Surface energy, electron affinity, mean nearest-neighbour distance and minimum direct gap across films with (110) faces

The table below lists the calculated surface energy, electron affinity, mean nearest-neighbour distance and minimum direct gap of 9 films with (110) faces. All values were obtained with r2SCAN+rVV10 in the unnamed plane-wave code.

```
crystal       crystal structure    film  surface energy (J/m²)  electron affinity (eV)  mean nearest-neighbour distance (Å)  minimum direct gap (eV)
PbTe(110)             rock salt   4.5 Å                    0.3                   3.508                                 3.03                     1.49
LaNiBi(110)        half-Heusler  11.7 Å                    1.1                   3.307                                 2.70                     0.18
MgZnTe2(110)              I-42d  15.5 Å                    0.5                   3.195                                 2.65                     2.60
ScInN2(110)              P4/mmm   4.5 Å                    1.3                   3.610                                 2.19                     0.85
Cs2SiF6(110)              Fm-3m   6.3 Å                    0.2                   0.763                                 1.99                     7.41
HfO2(110)              P4_2/mnm   6.9 Å                    1.2                   3.306                                 1.98                     4.52
Cu4SeO(110)               P-43m  13.2 Å                    0.4                   4.756                                 1.96                     0.60
AlN(110)            zinc blende  13.9 Å                    2.7                   2.634                                 1.86                     3.40
BeO(110)               P4_2/mnm  11.4 Å                    4.2                   3.087                                 1.55                     2.74
```

The minimum direct gap ranges from 0.18 eV for LaNiBi(110) to 7.41 eV for Cs2SiF6(110). Where the electron affinity is larger, the minimum direct gap is generally smaller. One departure from the rule concerns ScInN2(110) and LaNiBi(110). Although ScInN2(110) has the larger electron affinity (3.610 eV, compared with 3.307 eV), its minimum direct gap of 0.85 eV is larger than the 0.18 eV of LaNiBi(110). Also at odds with the trend are HfO2(110) and BeO(110). The electron affinity of HfO2(110), 3.306 eV, is larger than that of BeO(110), 3.087 eV, whereas the minimum direct gap of HfO2(110), 4.52 eV, is larger than the 2.74 eV found for BeO(110). LaNiBi(110) and HfO2(110) have nearly the same electron affinity, 3.307 eV and 3.306 eV, but clearly different minimum direct gaps: 0.18 eV and 4.52 eV.